## Maximum zone-centre phonon frequency without LO shift and elastic constant C12 of crystals of space group P4/mmm

Below are the maximum zone-centre phonon frequency without LO shift and elastic constant C12 for 18 crystals of space group P4/mmm, calculated with MEAM as implemented in LAMMPS.

| crystal | max. phonon at Γ, no LO shift (cm⁻¹) | C12 (GPa) |
|---|---|---|
| FeCo6Ni7 | 300 | 257 |
| Fe2Co3Ni5 | 297 | 238 |
| Mn3Co2Ni | 281 | 205 |
| Fe4Co3Ni | 284 | 190 |
| Fe9Co5Ni2 | 307 | 189 |
| Fe3Co2Ni | 283 | 188 |
| MnCo7 | 262 | 181 |
| MnFe2Co9 | 278 | 173 |
| Mn2FeCo9 | 275 | 165 |
| MnFe6Co | 285 | 151 |
| Mn2FeNi9 | 314 | 144 |
| CrFe2CoNi8 | 300 | 142 |
| MnFe2Ni9 | 308 | 140 |
| MnFe2CoNi8 | 302 | 138 |
| CoNi | 308 | 109 |
| MnFe2Ni2 | 265 | 85 |
| MnFe2Ni3 | 267 | 84 |
| Fe3CoNi2 | 270 | 82 |

- The elastic constant C12 spans from 82 GPa for Fe3CoNi2 up to 257 GPa for FeCo6Ni7.
- The elastic constant C12 does not follow the maximum zone-centre phonon frequency without LO shift in any clear way in this set.
- Averaged over the 14 entries that contain cobalt, the elastic constant C12 is 172 GPa, while the remaining crystals average 113 GPa.
- For Fe9Co5Ni2 and CoNi the maximum zone-centre phonon frequency without LO shift is practically the same (307 cm⁻¹ and 308 cm⁻¹), whereas the elastic constant C12 comes out at 189 GPa and 109 GPa respectively.